For 13 crystals that contain hafnium, the density and formation energy were calculated with vdW-DF-cx using SIESTA, and the results are given below.

| crystal | structure | density (g/cm³) | formation energy (eV/atom) |
|---|---|---|---|
| Hf2TiS6 | P-3m1 | 5.339 | -1.7318 |
| HfS2 | CdI2 type | 6.146 | -1.7947 |
| Hf3TiSe8 | C2/m | 7.090 | -1.2019 |
| Hf3SnSe8 | C2/m | 7.098 | -0.9854 |
| HfTiSi2 | Cmmm | 7.349 | -0.5349 |
| ZrHf2Ti3H6 | Pm | 7.410 | -0.4411 |
| HfTi2CN2 | I4/mmm | 8.271 | -1.7719 |
| LiHfAlPd | F-43m | 8.473 | -0.5699 |
| HfAl2Ru | F-43m | 8.815 | -0.4831 |
| HfTiN | Pmn2_1 | 9.699 | -1.5486 |
| HfMo3N4 | C2/m | 10.450 | -1.0944 |
| HfRu3N4 | C2/m | 10.882 | -0.3725 |
| Hf3TiN4 | R-3m | 11.977 | -2.1431 |

In this table, the formation energy does not follow the density in any clear way.